The table below lists the distance to the site's neighbours and change in volume per atom of 10 point defects in crystals that contain silicon, as I calculated them with GFN1-xTB in tblite.

```
crystal,crystal structure,defect,mean distance to neighbours (Å),change in volume (%)
SiC,R3m,"Ga-doped, −1% biaxial strain in the (111) plane, cell of 32 atoms",2.05,0.75
Si5Ge2,Imma,25% C,2.17,-7.48
Si3Sn,P-4m2,"Sb-doped, cell of 32 atoms",2.62,-0.60
CoSi,P2_13,"Au-doped, cell of 32 atoms",2.69,2.89
Si3Ge,R3m,"8.33% Ga, +1% biaxial strain in the (0001) plane",2.47,1.68
Si7Ge,R-3m,"14.3% As, +0.8% biaxial strain in the (0001) plane",2.65,0.15
Si9Ge5,R3m,3.7% Sb,2.64,0.63
SiGe,Amm2,"6.25% Sb, +1.5% biaxial strain in the (10-10) plane",2.65,0.94
Si5Sn2Pb,Cm,"Bi-doped, cell of 32 atoms",2.73,-0.19
NbSi3C4,P3m1,"Ta-doped, cell of 32 atoms",2.14,-0.05
```

Sorting the crystals by change in volume per atom does not bring their distance to the site's neighbours into any recognisable order.